**Degree of spin polarisation near the Fermi level, density of states near the Fermi level, net spin moment per atom and mean nearest-neighbour distance: values for crystals that contain nickel**

Calculations with PBEsol in VASP supplied the degree of spin polarisation near the Fermi level, density of states near the Fermi level, net spin moment per atom and mean nearest-neighbour distance shown below for 12 crystals that contain nickel.

```
crystal             degree of spin polarisation (%)  DOS within 0.2 eV of the Fermi level (states/eV per atom)  net moment per atom (μB)  mean nearest-neighbour distance (Å)
Co2Ni (CdI2 type)                             66.69                                                       0.94                      1.27                                2.426
Co7Ni (Pmm2)                                  60.38                                                       0.82                      1.45                                2.432
Co5Ni4Pt (P3m1)                               68.54                                                       1.05                      1.14                                2.435
Co6NiRu (Pm)                                  36.76                                                       1.36                      1.26                                2.443
Fe4Co2NiPd (P4mm)                             68.32                                                       0.95                      1.92                                2.456
CoNi2Pd (R3m)                                 71.25                                                       1.28                      0.81                                2.464
Fe2CoNi4Pt (Pmmm)                             46.62                                                       0.65                      1.28                                2.465
Ni2Cu2Ru (I4/mmm)                             44.94                                                       1.33                      0.22                                2.467
Co3Ni2Rh (Amm2)                               55.94                                                       0.92                      1.21                                2.474
Fe5CoNiPt (P4/mmm)                            40.45                                                       1.01                      1.91                                2.477
NiPd (Pmmn)                                   78.04                                                       1.58                      0.52                                2.509
Ni2Pd (C2/c)                                  79.33                                                       1.62                      0.56                                2.510
```

No crystal in the table exceeds the density of states near the Fermi level of Ni2Pd, which is 1.62 states/eV per atom, and none falls below that of Fe2CoNi4Pt, which is 0.65 states/eV per atom. There is a general tendency for the net spin moment per atom to be smaller in crystals with a higher density of states near the Fermi level. The tendency does not hold for Fe4Co2NiPd and Fe2CoNi4Pt. With a density of states near the Fermi level of 0.95 states/eV per atom, Fe4Co2NiPd exceeds Fe2CoNi4Pt (0.65 states/eV per atom), while its net spin moment per atom of 1.92 μB is larger than the 1.28 μB of Fe2CoNi4Pt. Crystals that contain cobalt, 9 in number, show a mean density of states near the Fermi level of 1.00 states/eV per atom, compared with 1.51 states/eV per atom for the rest.